**Values of product of resistivity and mean free path, Drude plasma energy, mean nearest-neighbour distance and Fermi velocity in crystals that contain copper**

The following table gives calculated product of resistivity and mean free path, Drude plasma energy, mean nearest-neighbour distance and Fermi velocity for 14 crystals that contain copper. The calculations used PBE as implemented in VASP.

| crystal | resistivity × mean free path (×10⁻¹⁶ Ω m²) | Drude plasma energy (eV) | mean nearest-neighbour distance (Å) | mean Fermi velocity (×10⁵ m/s) |
|---|---|---|---|---|
| Ni3Cu (I4/mmm) | 7.929 | 5.277 | 2.504 | 2.113 |
| TiTaCuRu (P4mm) | 20.010 | 3.344 | 2.661 | 2.773 |
| Ni2CuRu (P-6m2) | 6.752 | 5.754 | 2.545 | 3.106 |
| TiCu2Ag (Heusler) | 10.753 | 4.090 | 2.658 | 3.203 |
| Co2Cu (I4/mmm) | 6.043 | 6.419 | 2.448 | 3.419 |
| TaCu2Ru (P4/mmm) | 11.140 | 4.417 | 2.616 | 3.480 |
| CoCu (P4/nmm) | 6.971 | 6.304 | 2.474 | 3.494 |
| TiAlNiCu (P4mm) | 8.453 | 5.213 | 2.544 | 3.582 |
| Co2Cu (CdI2 type) | 7.734 | 6.275 | 2.449 | 3.869 |
| CoCuSnBi (P3m1) | 11.537 | 4.623 | 2.591 | 4.577 |
| AlCuWMo (F-43m) | 9.830 | 5.268 | 2.685 | 5.132 |
| Al2NiCu (Imm2) | 9.406 | 6.406 | 2.508 | 6.564 |
| CaCuSe2 (P4/mmm) | 20.582 | 4.461 | 2.612 | 6.720 |
| In2Cu (CdI2 type) | 9.428 | 8.120 | 2.750 | 10.960 |

Where the product of resistivity and mean free path is larger, the Drude plasma energy is usually lower. Take In2Cu and Ni2CuRu. The product of resistivity and mean free path of In2Cu is larger, 9.428 ×10⁻¹⁶ Ω m² against 6.752 ×10⁻¹⁶ Ω m², but its Drude plasma energy, 8.120 eV, is higher than that of Ni2CuRu, 5.754 eV. Of all entries, the largest product of resistivity and mean free path belongs to CaCuSe2 (20.582 ×10⁻¹⁶ Ω m²) and the smallest product of resistivity and mean free path to Co2Cu (I4/mmm) (6.043 ×10⁻¹⁶ Ω m²).